**Comparing formation energy, volume per atom and band gap across crystals that contain antimony**

This table lists the formation energy, volume per atom and band gap of 6 crystals that contain antimony. The values were calculated with r2SCAN in VASP.

| crystal | structure | formation energy (eV/atom) | volume per atom (Å³) | band gap (eV) |
|---|---|---|---|---|
| Mg14AgSb | P-6m2 | -0.0456 | 21.76 | 0.000 |
| Ca4BiSbO | Cmcm | -1.7995 | 26.13 | 1.226 |
| In5Sb2P3 | R3m | -0.2605 | 29.36 | 0.000 |
| Cs3Sb | Fm-3m | -0.5240 | 49.19 | 1.247 |
| GaSb | zinc blende | -0.2325 | 28.87 | 0.385 |
| Ga2SbAs2P | Cm | -0.1125 | 24.43 | 0.000 |

When the formation energy is higher, the band gap is usually smaller. One exception can be seen when Cs3Sb is compared with Ca4BiSbO. Cs3Sb has the higher formation energy, -0.5240 eV/atom against -1.7995 eV/atom. But its band gap is larger, 1.247 eV against 1.226 eV.